Maximum atomic spin moment and gap between filled and empty levels for point defects in crystals that contain sulfur

Calculated values (PBE0@PBE, GPAW) of the maximum atomic spin moment and gap between filled and empty levels are tabulated for 11 point defects in crystals that contain sulfur. Relaxation of the structures had been done with PBEsol in advance.

```
crystal	crystal structure	defect	max. spin moment of an atom (μB)	gap between filled and empty levels (eV)
NaH3SO5	Cc	10% N	0.331	5.27
MgSO4	Pnma	6.25% N	0.269	3.54
PbSO3	P2_1/m	Ga-doped, cell of 30 atoms	0.349	2.48
Li3SbS3	R-3	Si-doped, cell of 28 atoms	0.246	2.03
Hf2SN2	Immm	N interstitial, cell of 26 atoms	0.178	1.99
Na2Zn2S3	P2_1/c	Pb-doped, cell of 28 atoms	0.178	1.75
Be3CdSe3S	R3m	Cd-on-S antisite, cell of 32 atoms	0.129	1.56
GaS	–	Cd-doped, sheet, cell of 36 atoms	0.122	1.55
Si2P2S	Cmc2_1	P vacancy, cell of 29 atoms	0.177	1.41
WSeS	–	P-doped, sheet, cell of 36 atoms	0.144	1.17
Tl3AsS3	R3m	Sn-doped, +1.6% biaxial strain in the (0001) plane, cell of 28 atoms	0.139	0.95
```

A larger maximum atomic spin moment tends to go with a larger gap between filled and empty levels, though not in every case. An exception is the P vacancy in Si2P2S: its maximum atomic spin moment is larger than that of the Cd-on-S antisite in Be3CdSe3S (0.177 μB against 0.129 μB), yet its gap between filled and empty levels is smaller (1.41 eV against 1.56 eV). A further exception is found for P-doped WSeS and Cd-doped GaS: P-doped WSeS has the larger maximum atomic spin moment (0.144 μB against 0.122 μB), yet its gap between filled and empty levels is smaller than that of Cd-doped GaS (1.17 eV against 1.55 eV). Of all entries, the maximum atomic spin moment is largest for Ga-doped PbSO3, at 0.349 μB, and smallest for Cd-doped GaS, at 0.122 μB. Mean maximum atomic spin moment: 0.316 μB for the 3 crystals that contain oxygen, 0.164 μB for all others.